Values of maximum gap near the Fermi level and substitution energy obtained for point defects in crystals that contain antimony

The table below lists the maximum gap near the Fermi level and substitution energy of 13 point defects in crystals that contain antimony, as calculated with PBEsol in GPAW.

```
crystal       crystal structure                                                                defect  max. gap near the Fermi level (eV)  substitution energy (eV)
Al2SbAs                    C222                                            Si-doped, cell of 24 atoms                               0.572                       1.5
AlGaSbAs                    R3m                                            Pb-doped, cell of 28 atoms                               0.358                       1.3
InAlSb2                   P-4m2  Si-doped, −2.25% biaxial strain in the (001) plane, cell of 32 atoms                               0.239                       1.2
Al4BSbAs4                    Cm                                            Ge-doped, cell of 30 atoms                               0.359                       1.1
Al2Ga2SbAs3                Amm2                                            Cd-doped, cell of 48 atoms                               0.346                       0.9
SbAs3Te5Se                   P1                                             P-doped, cell of 30 atoms                               0.298                       0.7
AlB2Sb2As                  P3m1                                            Sn-doped, cell of 24 atoms                               0.264                       0.4
Ba2ZnSb2                   Ibam                                            Cd-doped, cell of 30 atoms                               0.211                       0.1
Al4SbAs2P                   R3m                                            Te-doped, cell of 32 atoms                               0.710                       0.1
GeBiSbTe4                     –                                     Sn-doped, sheet, cell of 28 atoms                               0.519                      -0.2
Na9Sb2P                    Immm                                            Te-doped, cell of 24 atoms                               0.299                      -0.3
Bi2Sb2Te3Se3                  –                                     Br-doped, sheet, cell of 20 atoms                               0.362                      -0.4
Y2CoAgSb2                   R3m                                            Au-doped, cell of 24 atoms                               0.468                      -0.8
```

The values did not reveal any clear connection between the maximum gap near the Fermi level and the substitution energy. The highest substitution energy in the table was that of Si-doped Al2SbAs (1.5 eV), and the lowest was that of Au-doped Y2CoAgSb2 (-0.8 eV). A mean substitution energy of 0.9 eV was found for the 7 crystals that contain aluminium, against -0.2 eV for the rest. For Ge-doped Al4BSbAs4 and Br-doped Bi2Sb2Te3Se3, the maximum gap near the Fermi level was close (0.359 eV and 0.362 eV), whereas the substitution energy was not: 1.1 eV for Ge-doped Al4BSbAs4 and -0.4 eV for Br-doped Bi2Sb2Te3Se3.